The 9 crystals of space group P-3m1 in the table are listed with their formation energy and mean nearest-neighbour distance. These were obtained from calculations with LDA in VASP 6.6.1. Unlike the other columns, the mean atomic mass is fixed by the chemical formula.

| crystal | mean atomic mass (u) | formation energy (eV/atom) | mean nearest-neighbour distance (Å) |
|---|---|---|---|
| Ta2NbGe3 | 112 | -0.031 | 2.581 |
| CoCu2Ag3Sn6 | 102 | -0.039 | 2.615 |
| CuAuSn2 | 124 | -0.170 | 2.645 |
| In3Rh2 | 110 | -0.380 | 2.687 |
| VMo3N4 | 49 | -1.019 | 2.110 |
| Ca2TiNbSe6 | 69 | -1.158 | 2.651 |
| TiVCrN3 | 32 | -1.396 | 2.033 |
| AlInCu2O4 | 42 | -1.809 | 1.873 |
| BaSr2Sn3O9 | 54 | -2.608 | 2.180 |

A higher formation energy generally goes with a higher mean atomic mass. An exception: TiVCrN3, with a higher formation energy than BaSr2Sn3O9 (-1.396 eV/atom against -2.608 eV/atom), has a mean atomic mass of 32 u, which is lower than the 54 u of BaSr2Sn3O9.